Transverse speed of sound, shear modulus, volume per atom and Poisson's ratio of crystals that contain nitrogen

For 10 crystals that contain nitrogen, transverse speed of sound, shear modulus, volume per atom and Poisson's ratio were computed. The method was PET-OMat-S, and the program was UPET 0.3.1. The table shows the results.

```
crystal     structure  transverse speed of sound (km/s)  shear modulus (GPa)  volume per atom (Å³)  Poisson's ratio
Li3FeN2          Ibam                             4.582                67.15                   9.1            0.214
YSc2InN4         Cmmm                             4.351               107.86                  12.7            0.235
Al2Ga3InN6       C2/m                             4.091               107.84                   9.9            0.272
HfVN2           P-3m1                             3.655               133.99                  10.7            0.259
W7MoN8           Imm2                             3.654               201.75                  10.3            0.271
YAl2InN4        P-42m                             3.504                58.55                  13.7            0.322
TiMoN2         P4/mmm                             3.395                83.43                   9.9            0.364
ZrNb6N7          R-3m                             3.382                90.35                  11.2            0.345
Nb3GeN           Cmcm                             3.227                85.31                  14.8            0.314
V3Ga3N8            Pm                             3.217                45.14                  12.9            0.344
```

The Poisson's ratio is highest for TiMoN2 (0.364) and lowest for Li3FeN2 (0.214). Crystals with a higher transverse speed of sound mostly have a lower Poisson's ratio. Compare TiMoN2 and Nb3GeN. For TiMoN2, the transverse speed of sound is 3.395 km/s, for Nb3GeN it is 3.227 km/s. So the transverse speed of sound of TiMoN2 is higher. But the Poisson's ratio of TiMoN2, 0.364, is higher than that of Nb3GeN, 0.314.